### Results for films with (010) faces: work function and density of states near the Fermi level

Calculations with RPBE in SIESTA yield the work function and density of states near the Fermi level for 8 films with (010) faces. These values make up the table. The calculations start from structures relaxed with another method, PBE.

```
crystal        crystal structure    film  work function (eV)  DOS within 0.2 eV of the Fermi level (states/eV per atom)
AlCuPt(010)                 Ima2   9.8 Å                4.34                                                      0.294
NiPtGe2(010)              Pmn2_1  11.2 Å                4.38                                                      0.371
Ni2SiGe(010)              P2_1/m   6.8 Å                4.29                                                      0.439
ScNb2VB4(010)               Amm2   5.0 Å                3.26                                                      0.809
Fe3Co2Ni(010)               Cmmm  17.5 Å                4.26                                                      0.909
Ta3CN2(010)                 Amm2   4.6 Å                3.91                                                      1.062
TaNb3Ru4(010)               Cmmm   6.0 Å                3.86                                                      1.196
VNiPt(010)                  Imm2   7.3 Å                4.08                                                      1.296
```

Of all crystals in the table, NiPtGe2(010) has the largest work function, at 4.38 eV. The smallest work function belongs to ScNb2VB4(010), at 3.26 eV. Crystals with a higher density of states near the Fermi level tend to have a smaller work function. VNiPt(010) and ScNb2VB4(010) form an exception. The density of states near the Fermi level of VNiPt(010) (1.296 states/eV per atom) is higher than that of ScNb2VB4(010) (0.809 states/eV per atom). Even so, the work function of VNiPt(010) (4.08 eV) is larger than that of ScNb2VB4(010) (3.26 eV). The 4 crystals that contain nickel have a mean work function of 4.25 eV. The others average 3.84 eV.